Table of maximum shift of a host atom and outward shift of the neighbours, sulfur vacancies in crystals that contain sulfur

The table lists maximum shift of a host atom and outward shift of the neighbours for 10 sulfur vacancies in crystals that contain sulfur. All values were calculated with PET-OMAD-S in UPET.

| crystal | crystal structure | defect | max. shift of a host atom (Å) | mean outward shift of neighbours (Å) |
|---|---|---|---|---|
| MgZnCd4S6 | P3m1 | S vacancy (site 2 of 6), cell of 35 atoms | 0.7 | -0.5 |
| Zn6TeSeS4 | P3m1 | S vacancy (site 1 of 4), cell of 35 atoms | 0.6 | -0.4 |
| GaCuS2 | Pmn2_1 | S vacancy (next to 1 Cu and 3 Ga), cell of 31 atoms | 0.9 | -0.3 |
| MgZn3Se2S2 | P3m1 | S vacancy (next to 3 Mg and 1 Zn), cell of 31 atoms | 0.6 | -0.3 |
| Mg6SeS5 | P3m1 | S vacancy (site 2 of 5), cell of 35 atoms | 0.2 | -0.2 |
| SnPbSeS | Pmm2 | S vacancy, cell of 31 atoms | 0.6 | -0.2 |
| NiS | P4_2/mmc | S vacancy, cell of 31 atoms | 0.1 | -0.1 |
| Be3CdSeS3 | P3m1 | S vacancy (site 3 of 3), cell of 31 atoms | 0.1 | 0.1 |
| CuRh2S4 | spinel | S vacancy, cell of 27 atoms | 0.5 | 0.1 |
| BaPbSO6 | F-43m | S vacancy, cell of 35 atoms | 0.5 | 0.5 |

Crystals with a larger outward shift of the neighbours mostly have a smaller maximum shift of a host atom. The S vacancy in BaPbSO6 does not follow this. Its outward shift of the neighbours is larger than that of the S vacancy in NiS, 0.5 Å against -0.1 Å. Yet its maximum shift of a host atom is larger: 0.5 Å against 0.1 Å.